Crystals of space group P6_3/mmc that contain oxygen: computed band gaps

For 9 crystals of space group P6_3/mmc that contain oxygen, the band gaps given here come from PBE calculations run in CP2K. The geometries were relaxed with PBEsol prior to these calculations. Unlike the other columns, the mean atomic mass follows directly from the formula.

```
crystal     band gap (eV)  mean atomic mass (u)
Ba3SrNb2O9          3.486                    55
TiO2                3.330                    27
YAgO2               2.613                    57
ScInO3              2.392                    42
AlInO3              2.348                    38
AlCuO2              1.826                    31
AlAgO2              1.613                    42
GaInO3              1.549                    47
GaCuO2              0.765                    41
```

The table gives no sign of a systematic relation between mean atomic mass and band gap. Among these crystals, the largest band gap belongs to Ba3SrNb2O9 and the smallest band gap to GaCuO2.